## A table of maximum shift of a host atom and defect formation energy for silver vacancies

The table lists the calculated maximum shift of a host atom and defect formation energy of 16 silver vacancies, obtained at the r2SCAN level with VASP 6.6.1.

```
crystal     crystal structure                                                defect  max. shift of a host atom (Å)  defect formation energy (eV)
AlAgO2                   R-3m                          Ag vacancy, cell of 27 atoms                           0.05                           1.5
InAg9AuSn                P4mm  Ag vacancy (next to 8 Ag and 4 Au), cell of 23 atoms                           0.08                           0.8
AgCl                rock salt                          Ag vacancy, cell of 31 atoms                           0.08                           0.7
LaAgSb2                P4/nmm                          Ag vacancy, cell of 31 atoms                           0.09                           0.9
InAg3                   P-3m1  Ag vacancy (next to 9 Ag and 3 In), cell of 35 atoms                           0.09                           0.7
ScZrAgS4                 Imma                          Ag vacancy, cell of 27 atoms                           0.09                           1.3
Li2InAg                 F-43m                          Ag vacancy, cell of 31 atoms                           0.09                           1.2
SrAgAs               P6_3/mmc                          Ag vacancy, cell of 23 atoms                           0.09                           0.4
Ta2Al5Ag               P4/mmm                          Ag vacancy, cell of 31 atoms                           0.13                           0.7
Li3Ag                   Fm-3m                          Ag vacancy, cell of 31 atoms                           0.18                           0.3
CuAgPO4                P2_1/c                          Ag vacancy, cell of 27 atoms                           0.21                           1.0
AgAuF4                 I4/mcm                          Ag vacancy, cell of 23 atoms                           0.24                           1.9
NaAgSe                 P4/nmm                          Ag vacancy, cell of 23 atoms                           0.27                           0.8
CdAg2GeTe4                I-4            Ag vacancy (site 1 of 2), cell of 31 atoms                           0.28                           0.7
Ag5HgSbO6               P-31c            Ag vacancy (3-fold site), cell of 25 atoms                           0.32                           1.3
AgHF2                    R-3m                          Ag vacancy, cell of 31 atoms                           0.32                           0.9
```

In this table, the defect formation energy and the maximum shift of a host atom showed no clear relation to each other. Averaged over the 3 crystals that contain indium, the maximum shift of a host atom came to 0.09 Å. For the others it was 0.18 Å.

The defect energies were for neutral defects, with atoms taken from or given to the pure elements.